Crystals that contain aluminium: bulk modulus, effective hole mass, Young's modulus and mean nearest-neighbour distance

In this exercise we look at 14 crystals that contain aluminium. Their bulk modulus, effective hole mass, Young's modulus and mean nearest-neighbour distance were calculated with PBEsol, using VASP, and are listed in the table.

```
crystal,structure,bulk modulus (GPa),hole mass (mₑ),Young's modulus (GPa),mean nearest-neighbour distance (Å)
CaAl2S4,spinel,75.8,1.76,42,2.476
AlInS3,R3c,88.1,0.65,102,2.420
BaAlGeH,P3m1,50.8,0.61,95,2.148
Al2CdTe4,P-42m,33.4,0.58,42,2.671
Al2CS,P-4m2,118.0,0.45,168,2.067
YScAlN3,P2/m,202.5,0.42,308,2.185
Sc3Al2N5,C2/m,221.1,0.42,390,2.114
AlInCdSe4,I-4,33.1,0.31,46,2.471
Al5InAs3P3,Cm,75.8,0.24,102,2.409
Al3Ga3SbAs3P2,P31m,72.2,0.23,102,2.420
Al3Ga2As3P2,Imm2,77.0,0.22,110,2.413
AlGaIn4P6,P3m1,71.3,0.21,91,2.450
AlGa2As2P,Cm,75.2,0.18,112,2.392
Al2GaSb2P,Imm2,61.0,0.15,86,2.471
```

The bulk modulus ranges from 33.1 GPa for AlInCdSe4 to 221.1 GPa for Sc3Al2N5. In most cases, a crystal with a higher Young's modulus also has a higher bulk modulus. Against this tendency, BaAlGeH has a higher Young's modulus than CaAl2S4 (95 GPa against 42 GPa) and still a lower bulk modulus (50.8 GPa against 75.8 GPa).